### Computed density, formation energy and mean nearest-neighbour distance of crystals that contain platinum

For 11 crystals that contain platinum, we calculated density, formation energy and mean nearest-neighbour distance with PBEsol as implemented in the unnamed plane-wave code, and the results are collected below. The mean atomic mass simply comes from the formula and is not an output of the calculations.

\begin{tabular}{lrrrr}
\hline
crystal & density (g/cm³) & formation energy (eV/atom) & mean nearest-neighbour distance (Å) & mean atomic mass (u) \\
\hline
La2AuPt3Si3Sn (P1) & 10.7 & -0.9088 & 2.591 & 126 \\
Al3Pt (P6\_3/mmc) & 7.3 & -0.4929 & 2.508 & 69 \\
NiPt3As8 (R-3) & 10.0 & -0.4730 & 2.415 & 104 \\
Ni2PdPtGe4 (Pm) & 10.1 & -0.4360 & 2.387 & 89 \\
Pt4Si3Ge5 (P-43m) & 9.9 & -0.3869 & 2.543 & 102 \\
PtSi (zinc blende) & 9.6 & -0.3602 & 2.326 & 112 \\
Ni4PtRuSi6 (I-42m) & 7.2 & -0.3458 & 2.319 & 58 \\
CoPt3Sn4 (R3m) & 12.8 & -0.2962 & 2.634 & 140 \\
Mn3Ni8Pt (C2/m) & 10.2 & -0.1165 & 2.481 & 69 \\
Cu2Pt (I4/mmm) & 14.2 & -0.1069 & 2.508 & 107 \\
NiPtW2 (Pmmm) & 18.3 & -0.0832 & 2.604 & 155 \\
\hline
\end{tabular}

The mean nearest-neighbour distance and the density move in the same direction for most of these crystals, with a larger mean nearest-neighbour distance generally meaning a higher density. The tendency does not hold for Al3Pt and Ni2PdPtGe4. The mean nearest-neighbour distance is 2.508 Å for Al3Pt and 2.387 Å for Ni2PdPtGe4, while the density is 7.3 g/cm³ and 10.1 g/cm³ respectively, so the density of Al3Pt is lower. A further counterexample: Pt4Si3Ge5 has a larger mean nearest-neighbour distance than Mn3Ni8Pt, 2.543 Å compared with 2.481 Å, and still its density (9.9 g/cm³) is lower than that of Mn3Ni8Pt (10.2 g/cm³). The mean nearest-neighbour distance runs from 2.319 Å for Ni4PtRuSi6 up to 2.634 Å for CoPt3Sn4.